Entries: 10 films with (10-10) faces that contain tellurium. Columns: electron affinity, ionisation energy, mean nearest-neighbour distance and band gap, as calculated with PBE in the unnamed code.

| crystal | crystal structure | film | electron affinity (eV) | ionisation energy (eV) | mean nearest-neighbour distance (Å) | band gap (eV) |
|---|---|---|---|---|---|---|
| MgTe(10-10) | – | 7 Å, Te at the surface | 4.10 | 5.64 | 2.935 | 1.535 |
| CdTe(10-10) | wurtzite | 8.1 Å | 3.95 | 5.34 | 2.791 | 1.384 |
| CdPbTe2(10-10) | R-3m | 5.2 Å | 3.99 | 4.64 | 2.906 | 0.649 |
| Mg6Te2SeS3(10-10) | P31m | 12.8 Å | 3.40 | 5.95 | 2.500 | 2.549 |
| SnPb2Te2Se(10-10) | P-3m1 | 7.8 Å | 4.03 | 4.73 | 2.976 | 0.693 |
| Mg2TeS(10-10) | – | 7 Å, S at the surface | 3.99 | 5.42 | 2.762 | 1.436 |
| Cd6TeSe2S3(10-10) | P31m | 6.5 Å | 4.02 | 5.79 | 2.553 | 1.771 |
| HgTe(10-10) | P3_221 | 13.7 Å | 4.07 | 4.79 | 2.748 | 0.723 |
| Mg2TeSe(10-10) | – | 7 Å, Se at the surface | 4.04 | 5.62 | 2.826 | 1.579 |
| Zn3Cd3TeSe3S2(10-10) | P31m | 6.3 Å | 3.82 | 5.78 | 2.424 | 1.959 |

- SnPb2Te2Se(10-10) has the largest mean nearest-neighbour distance (2.976 Å), Zn3Cd3TeSe3S2(10-10) the smallest (2.424 Å).
- In most cases a larger band gap comes with a smaller mean nearest-neighbour distance.
- The comparison between MgTe(10-10) and HgTe(10-10) breaks the pattern. The band gap is 1.535 eV for MgTe(10-10) and 0.723 eV for HgTe(10-10), but the mean nearest-neighbour distance of MgTe(10-10), 2.935 Å, is larger than the 2.748 Å found for HgTe(10-10).
- A further exception: Mg2TeSe(10-10) has the larger band gap (1.579 eV against 1.436 eV), yet its mean nearest-neighbour distance is larger than that of Mg2TeS(10-10) (2.826 Å against 2.762 Å).